### Mean nearest-neighbour distance, band gap and electron affinity computed for single layers that contain sulfur

This file covers 9 single layers that contain sulfur. Their mean nearest-neighbour distance, band gap and electron affinity are results of calculations with PBEsol in VASP, not measured values.

| crystal | mean nearest-neighbour distance (Å) | band gap (eV) | electron affinity (eV) |
|---|---|---|---|
| Cs2S | 3.34 | 1.39 | 0.900 |
| GeSnBi4S8 | 2.72 | 0.54 | 5.269 |
| ZrHf2Se4S2 | 2.58 | 0.49 | 5.140 |
| Hf4TeSe3S4 | 2.58 | 0.30 | 5.004 |
| ZrHf2Se2S4 | 2.55 | 0.70 | 5.174 |
| Pt2SnS6 | 2.40 | 2.00 | 4.364 |
| Pt3SnS8 | 2.39 | 1.29 | 4.798 |
| AlPS4 | 2.10 | 2.11 | 4.080 |
| BePS3 | 2.10 | 2.03 | 3.988 |

As a tendency, the electron affinity is smaller for crystals whose band gap is larger. The tendency does not hold for GeSnBi4S8 and Hf4TeSe3S4. Although the band gap of GeSnBi4S8 is larger (0.54 eV compared with 0.30 eV), its electron affinity, 5.269 eV, is larger than that of Hf4TeSe3S4, 5.004 eV. Another exception is found for AlPS4 and Cs2S. Of the two, AlPS4 has the larger band gap, at 2.11 eV against 1.39 eV, while its electron affinity (4.080 eV) is larger than that of Cs2S (0.900 eV). Within the table, the electron affinity is largest for GeSnBi4S8, at 5.269 eV, and smallest for Cs2S, at 0.900 eV.